Calculated net spin moment per atom and formation energy, crystals of space group C2 that contain oxygen

The table covers 11 crystals of space group C2 that contain oxygen. Their net spin moment per atom and formation energy were not measured but calculated, using PBE+U as implemented in VASP. Mean atomic masses were taken from the formulas, not from the calculations.

```
crystal	net moment per atom (μB)	mean atomic mass (u)	formation energy (eV/atom)
SrNi2B2O7	0.00	28.2	-2.12
Co2Si4Pb3O14	0.35	46.8	-2.32
CdCoPO5	0.17	35.3	-1.91
Ba6Y2Fe4O15	0.00	54.3	-2.79
Sr2CoCu2O5	0.29	44.1	-1.83
SrCr2B2O7	0.00	27.1	-2.59
Cd4Fe6MoO16	0.00	42.1	-1.62
V3Mn9O16	0.08	32.3	-2.14
SrCo2Si2O8	0.61	30.0	-2.52
Li4Mn3GaO8	0.25	24.4	-2.16
NaLi3V4O12	0.00	22.0	-2.42
```

Across these crystals, the net spin moment per atom and the mean atomic mass varied without any clear relation to each other.